Distance to the site's neighbours, maximum atomic spin moment and gap between filled and empty levels for a set of gallium-doped crystals that contain carbon

For 8 gallium-doped crystals that contain carbon, the distance to the site's neighbours, maximum atomic spin moment and gap between filled and empty levels were calculated with r2SCAN, using the unnamed code. The values are collected below.

| crystal | crystal structure | defect | mean distance to neighbours (Å) | max. spin moment of an atom (μB) | gap between filled and empty levels (eV) |
|---|---|---|---|---|---|
| Y2C3N6 | C2/m | Ga-doped, cell of 33 atoms | 1.724 | 0.3 | 0.38 |
| ZnCN2 | I-42d | Ga-doped, cell of 32 atoms | 1.756 | 0.6 | 0.72 |
| CN | Pnnm | Ga-doped, cell of 64 atoms | 1.777 | 0.2 | 0.13 |
| CsCSN | Pnma | Ga-doped, cell of 32 atoms | 1.778 | 0.6 | 1.21 |
| CaZnC2O6 | R-3 | Ga-doped, cell of 40 atoms | 1.809 | 0.2 | 0.00 |
| CuBC4N4 | P-43m | Ga-doped, cell of 40 atoms | 1.867 | 0.1 | 0.00 |
| Si3SnC4 | P-43m | Ga-doped, cell of 64 atoms | 2.012 | 0.1 | 0.00 |
| Si4GeSnC4 | I-4 | Ga-doped, cell of 40 atoms | 2.286 | 0.1 | 0.00 |

The 5 crystals that contain nitrogen have a mean gap between filled and empty levels of 0.49 eV, the others one of 0.00 eV. Sorting by gap between filled and empty levels roughly sorts by maximum atomic spin moment as well, in the same direction.